Density and mean nearest-neighbour distance in crystals of two elements, computed values

Using UPET 0.3.1 with PET-OMat-S+D3(BJ), density and mean nearest-neighbour distance were calculated for 9 crystals of two elements. The table gives the results. The column for mean atomic mass is taken from the formula of each crystal.

| crystal | structure | mean atomic mass (u) | density (g/cm³) | mean nearest-neighbour distance (Å) |
|---|---|---|---|---|
| Y2O3 | Ia-3 | 45.2 | 5.1 | 2.2461 |
| SrS | rock salt | 59.8 | 3.7 | 2.9954 |
| SbS2 | C2/c | 62.0 | 4.5 | 2.5356 |
| HfO2 | rutile | 70.2 | 9.3 | 2.0867 |
| Ag2O | Pn-3m | 77.2 | 7.2 | 2.0580 |
| Cs2S | rutile | 99.3 | 3.1 | 3.3794 |
| BaSe | rock salt | 108.2 | 5.0 | 3.3043 |
| Ag2Te | P2_1/c | 114.4 | 8.6 | 2.8224 |
| SnI4 | P2/c | 125.3 | 5.3 | 2.8499 |

Of all entries, Cs2S has the largest mean nearest-neighbour distance (3.3794 Å) and Ag2O the smallest (2.0580 Å). Sorting by density puts the crystals roughly, but not strictly, in order of falling mean nearest-neighbour distance.

Ag2Te and Y2O3 go against this: Ag2Te has the higher density (8.6 g/cm³ against 5.1 g/cm³), yet its mean nearest-neighbour distance is larger, 2.8224 Å against 2.2461 Å. With densities of 5.1 g/cm³ and 5.0 g/cm³, Y2O3 and BaSe are close, but their mean nearest-neighbour distances of 2.2461 Å and 3.3043 Å are not.